## Outward shift of the neighbours, maximum shift of a host atom and density of states near the Fermi level across carbon vacancies

This covers 9 carbon vacancies. For each one the table gives outward shift of the neighbours, maximum shift of a host atom and density of states near the Fermi level, calculated with r2SCAN in the unnamed code.

```
crystal,crystal structure,defect,mean outward shift of neighbours (Å),max. shift of a host atom (Å),DOS within 0.4 eV of the Fermi level (states/eV per atom)
Si3GeSnC3,P3m1,"C vacancy (site 1 of 3), cell of 31 atoms",-0.25,1.168,0.092
Si5GeC4,Imm2,"C vacancy (site 2 of 2), cell of 29 atoms",-0.05,0.478,0.098
Si5C,I-4m2,"C vacancy, cell of 53 atoms",0.07,0.259,0.107
ZrHfC2,R-3m,"C vacancy, cell of 27 atoms",0.09,0.093,0.164
Zr2Ta5C7,C2/m,"C vacancy (site 3 of 4), cell of 27 atoms",0.08,0.127,0.278
ZrTa2C3,P-3m1,"C vacancy (next to 3 Ta and 3 Zr), cell of 23 atoms",0.06,0.079,0.295
HfTa2NbC4,C2/m,"C vacancy (next to 1 Hf, 2 Nb and 3 Ta), cell of 31 atoms",0.10,0.118,0.300
Ti2CN,R-3m,"C vacancy, cell of 27 atoms",0.11,0.114,0.319
Hf3Ti3C2N4,Cm,"C vacancy (next to 2 Hf and 4 Ti), cell of 35 atoms",0.14,0.222,0.321
```

If you sort by density of states near the Fermi level, the outward shift of the neighbours mostly rises along with it. A higher density of states near the Fermi level tends to mean a larger outward shift of the neighbours. The trend breaks for the C vacancy in ZrTa2C3 and the C vacancy in ZrHfC2. Their densities of states near the Fermi level are 0.295 states/eV per atom and 0.164 states/eV per atom, their outward shifts of the neighbours 0.06 Å and 0.09 Å. So the C vacancy in ZrTa2C3 has the higher density of states near the Fermi level but a smaller outward shift of the neighbours.